## Calculated net spin moment per atom and band gap for crystals of three elements

The table lists the net spin moment per atom and band gap of 11 crystals of three elements, calculated with PBEsol+U in VASP. Structure relaxation was done separately, with PBEsol.

\begin{tabular}{lrrr}
\hline
crystal & structure & net moment per atom (μB) & band gap (eV) \\
\hline
HfVSe4 & P2\_1/c & 0.20 & 0.00 \\
NbRuO4 & Cmmm & 0.03 & 0.00 \\
MnNF & Cmmm & 1.00 & 0.00 \\
GdInPt4 & F-43m & 1.19 & 0.00 \\
MnCd2Te3 & Cm & 0.00 & 1.17 \\
TaVO4 & Pnc2 & 0.33 & 1.25 \\
MnZnTe2 & Cm & 0.00 & 1.58 \\
In2NiF4 & I4/mmm & 0.29 & 2.12 \\
InFeO3 & R32 & 0.00 & 2.28 \\
ScFeO3 & R32 & 0.00 & 2.72 \\
LiCrO2 & C2/m & 0.00 & 2.88 \\
\hline
\end{tabular}

As a rule, a larger band gap goes with a smaller net spin moment per atom in this table. Compare TaVO4 and NbRuO4: the band gap is 1.25 eV against 0.00 eV, the net spin moment per atom 0.33 μB against 0.03 μB, so TaVO4 combines a larger band gap with a net spin moment per atom that is larger. The tendency also fails for In2NiF4 and MnCd2Te3. Although the band gap of In2NiF4 is larger (2.12 eV against 1.17 eV), its net spin moment per atom is larger (0.29 μB against 0.00 μB for MnCd2Te3). The 5 crystals that contain oxygen have a mean net spin moment per atom of 0.07 μB, the others one of 0.45 μB.